Results for crystals with the bcc structure (elastic constant C11, lattice parameter a and elastic constant C12)

For this table I ran SevenNet 0.13.0 with SevenNet-0 on 9 crystals with the bcc structure and took their elastic constant C11, lattice parameter a and elastic constant C12 from the output.

| crystal | C11 (GPa) | a (Å) | C12 (GPa) |
|---|---|---|---|
| W | 367 | 3.190 | 267.1 |
| Ta | 227 | 3.320 | 183.4 |
| Nb | 212 | 3.320 | 156.7 |
| Mn | 209 | 2.804 | 219.4 |
| Au | 114 | 3.318 | 131.5 |
| Ti | 97 | 3.252 | 91.7 |
| Sc | 39 | 3.676 | 43.3 |
| Ca | 15 | 4.364 | 18.9 |
| K | 2 | 5.331 | 2.0 |

- I see a general trend: a higher elastic constant C12 usually comes with a higher elastic constant C11.
- One case that goes against this is Mn and Ta: Mn has the higher elastic constant C12 of the two (219.4 GPa against 183.4 GPa), yet its elastic constant C11 of 209 GPa is lower than the 227 GPa of Ta.
- W comes out on top in elastic constant C11 at 367 GPa, while K sits at the bottom with 2 GPa.